**Computed lattice parameter b and volume per atom of crystals of space group Pc**

Calculated lattice parameter b and volume per atom are given here for 9 crystals of space group Pc. The method is r2SCAN+rVV10, and the program is the unnamed code.

```
crystal      b (Å)  volume per atom (Å³)
GePS3        7.442                 22.81
LuTaO4       5.085                 11.98
SnPS3        7.459                 23.35
ZrVO4        4.931                 10.64
NaLiNb2Br12  7.109                 28.77
ScTaO4       5.074                 10.72
MgZnSi2N4    5.241                 10.38
TaAlO4       4.744                  9.67
SiPS3        7.311                 23.33
```

- Crystals with a larger lattice parameter b mostly have a larger volume per atom as well. The rule has exceptions.
- The tendency fails for GePS3 and NaLiNb2Br12. The lattice parameter b is 7.442 Å for GePS3 and 7.109 Å for NaLiNb2Br12. The volume per atom is 22.81 Å³ for GePS3 and 28.77 Å³ for NaLiNb2Br12, so that of GePS3 is smaller.
- The 4 crystals that contain oxygen have a mean volume per atom of 10.75 Å³. For the others the mean is 21.73 Å³.
- One element moves down its group in SiPS3 23.33 Å³, GePS3 22.81 Å³, SnPS3 23.35 Å³. The volume per atom does not change monotonically.
- At 28.77 Å³, NaLiNb2Br12 has the largest volume per atom in the table. At the other end stands TaAlO4, with 9.67 Å³.